The table below gives the density of states near the Fermi level and maximum shift of a host atom of 9 barium vacancies. All values were obtained from PBEsol calculations carried out in VASP.

\begin{tabular}{lrrrr}
\hline
crystal & crystal structure & defect & DOS within 0.4 eV of the Fermi level (states/eV per atom) & max. shift of a host atom (Å) \\
\hline
BaTaO3 & cubic perovskite & Ba vacancy, cell of 34 atoms & 0.207 & 0.05 \\
BaNb2PbO6 & P4/mmm & Ba vacancy, cell of 39 atoms & 0.245 & 0.27 \\
Ba2Ag2CS & P-6m2 & Ba vacancy, cell of 23 atoms & 0.365 & 0.79 \\
Ba2ReWO6 & Fm-3m & Ba vacancy, cell of 29 atoms & 0.379 & 0.11 \\
Ba2LaTaCu2O8 & P4/mmm & Ba vacancy, cell of 27 atoms & 0.382 & 0.21 \\
Ba2BiSb2 & Immm & Ba vacancy, cell of 24 atoms & 0.463 & 0.12 \\
Ba2N & R-3m & Ba vacancy, cell of 35 atoms & 0.476 & 0.43 \\
BaSn3 & P6\_3/mmc & Ba vacancy, cell of 23 atoms & 0.492 & 0.13 \\
BaFe2As2 & I4/mmm & Ba vacancy, cell of 24 atoms & 0.975 & 0.13 \\
\hline
\end{tabular}

For the crystals in the table, the density of states near the Fermi level and the maximum shift of a host atom appear to be unrelated.